For 11 point defects in crystals that contain nitrogen, tblite calculations at the GFN1-xTB level give the change in volume per atom and distance to the site's neighbours shown below.

\begin{tabular}{lrrrr}
\hline
crystal & crystal structure & defect & change in volume (\%) & mean distance to neighbours (Å) \\
\hline
Ti6CN5 & C2/m & 20\% O & 1.3 & 2.1587 \\
HfTi3CN3 & R3m & Zr-doped, cell of 32 atoms & -0.1 & 2.1446 \\
GaB4P2N3 & R3m & Pb-doped, cell of 40 atoms & 3.1 & 2.1919 \\
Ti5CN4 & R-3m & 6.67\% Zr & -0.1 & 2.1436 \\
B2AsN & C2/m & 12.5\% O, +3\% biaxial strain in the (010) plane & 0.4 & 1.5774 \\
Ti7CN6 & R-3m & 5.56\% O & 0.5 & 2.1732 \\
B6P5N & Cm & 6.67\% S & 0.3 & 2.0303 \\
TiN & rock salt & F-doped, cell of 32 atoms & 1.6 & 2.2341 \\
Ti2CN & P4/mmm & Si-doped, cell of 32 atoms & 4.4 & 2.3577 \\
BN & Fmm2 & O-doped, +0.75\% biaxial strain in the (010) plane, cell of 24 atoms & -5.1 & 1.4889 \\
ZrTi4N5 & I4/m & O-doped, cell of 30 atoms & 0.5 & 2.1628 \\
\hline
\end{tabular}

Change in volume per atom ranges from -5.1 % for O-doped BN to 4.4 % for Si-doped Ti2CN. The change in volume per atom is mostly larger where the distance to the site's neighbours is larger. Zr-doped HfTi3CN3 and B2AsN with 12.5% O break the pattern. The distance to the site's neighbours of Zr-doped HfTi3CN3 is larger (2.1446 Å against 1.5774 Å), but its change in volume per atom is smaller (-0.1 % against 0.4 %).